### Maximum atomic spin moments in a set of crystals that contain nitrogen

The table below lists the maximum atomic spin moments of 13 crystals that contain nitrogen, as calculated with PBE in CP2K 2026.2. The mean atomic mass is not a result of the calculations. It follows directly from the chemical formula.

```
crystal     structure  max. spin moment of an atom (μB)  mean atomic mass (u)
TaCrN2           Pmm2                             0.904                  65.2
Fe3RuN             C2                             2.619                  56.5
Mn3SnN           R-3m                             3.071                  59.5
Zr2NbMo3N6       P3m1                             0.000                  53.9
CrWN2            Imm2                             2.058                  66.0
Cr2CN          P4/mmm                             2.505                  32.5
FeCu2PdN       P4/mmm                             2.736                  60.7
MnMoN            P2/c                             2.658                  55.0
Co3PbN          Pm-3m                             1.291                  79.6
Hf4TiCrN6        Cmmm                             3.211                  74.8
ZrHfCrN3         P3m1                             2.453                  60.6
ZrTiCrN3         Imm2                             2.799                  38.9
Fe2CuPdN       P4/mmm                             2.711                  59.1
```

Hf4TiCrN6 shows the largest maximum atomic spin moment in the table (3.211 μB), while the smallest belongs to Zr2NbMo3N6 (0.000 μB). In this table, the maximum atomic spin moment and the mean atomic mass show no clear relation.